## Crystals of space group P1 and their calculated net spin moment per atom and band gap on the k-point mesh

The following table contains net spin moment per atom and band gap on the k-point mesh for 10 crystals of space group P1. The values were calculated with VASP 6.6.1 at the r2SCAN level. Prior to these calculations, all structures were relaxed using PBE+U. Zero stands for any gap under 0.1 eV. The column of mean atomic masses is taken from the formulas and does not stem from the calculations. Such calculations give no indication of whether every one of these crystals can be made, and some of them exist only on paper.

```
crystal      net moment per atom (μB)  mean atomic mass (u)  gap on the k-point mesh (eV)
BaSr3Cr4O12                     0.400                  40.0                           0.0
BaLuCr2O6                       0.500                  51.2                           0.0
V4Cr3AgO12                      0.750                  33.0                           0.0
Mn4FeNiO8                       0.714                  33.0                           0.0
V8Zn3CoO16                      0.464                  32.8                           0.3
La3HfCo5O14                     0.174                  48.4                           0.4
La3V5SiO14                      0.435                  40.2                           0.5
CoSnAs6O18                      0.115                  35.2                           0.7
Li6FeO4                         0.364                  14.7                           0.8
Na4VF7                          0.167                  23.0                           1.2
```

The net spin moment per atom ranges from 0.115 μB for CoSnAs6O18 to 0.750 μB for V4Cr3AgO12. Crystals with a larger band gap on the k-point mesh tend to have a smaller net spin moment per atom. Against this trend, the net spin moment per atom of V8Zn3CoO16 (0.464 μB) is larger than that of BaSr3Cr4O12 (0.400 μB), even though the band gap on the k-point mesh of V8Zn3CoO16 (0.3 eV) is larger than that of BaSr3Cr4O12 (0.0 eV). The 3 crystals that contain cobalt have a mean net spin moment per atom of 0.251 μB, the others one of 0.476 μB.